## Calculated density and volume per atom of elemental crystals

The table below lists the density and volume per atom of 15 elemental crystals, which we calculate with r2SCAN in VASP.

```json
[
  {"crystal": "Cs (diamond)", "density (g/cm³)": 1.6, "volume per atom (Å³)": 140.6},
  {"crystal": "Cs (P4_2/mbc)", "density (g/cm³)": 1.8, "volume per atom (Å³)": 123.8},
  {"crystal": "Rb (Pnma)", "density (g/cm³)": 1.5, "volume per atom (Å³)": 97.3},
  {"crystal": "K (P-1)", "density (g/cm³)": 0.8, "volume per atom (Å³)": 78.1},
  {"crystal": "I (Cmce)", "density (g/cm³)": 4.9, "volume per atom (Å³)": 42.9},
  {"crystal": "Te (P3_221)", "density (g/cm³)": 5.8, "volume per atom (Å³)": 36.4},
  {"crystal": "Bi (R-3m)", "density (g/cm³)": 9.6, "volume per atom (Å³)": 36.3},
  {"crystal": "Si (Im-3m)", "density (g/cm³)": 1.9, "volume per atom (Å³)": 25.0},
  {"crystal": "Cd (fcc)", "density (g/cm³)": 8.5, "volume per atom (Å³)": 21.9},
  {"crystal": "Ge (Imma)", "density (g/cm³)": 6.5, "volume per atom (Å³)": 18.6},
  {"crystal": "Nb (C2/c)", "density (g/cm³)": 8.4, "volume per atom (Å³)": 18.4},
  {"crystal": "Au (P6/mmm)", "density (g/cm³)": 18.2, "volume per atom (Å³)": 17.9},
  {"crystal": "Zn (Cmce)", "density (g/cm³)": 7.4, "volume per atom (Å³)": 14.7},
  {"crystal": "Mn (hcp)", "density (g/cm³)": 8.7, "volume per atom (Å³)": 10.4},
  {"crystal": "F (fcc)", "density (g/cm³)": 3.5, "volume per atom (Å³)": 9.1}
]
```

- The table shows a tendency for density to fall where volume per atom rises.
- The tendency does not hold for Bi and F. With 36.3 Å³ against 9.1 Å³, Bi has the larger volume per atom, yet its density (9.6 g/cm³) is higher than that of F (3.5 g/cm³).
- Bi is denser than F even though its volume per atom is larger. The reason is that its atoms are heavier on average: 208.98 u against 19.00 u.
- For density, the values run between 0.8 g/cm³ for K and 18.2 g/cm³ for Au.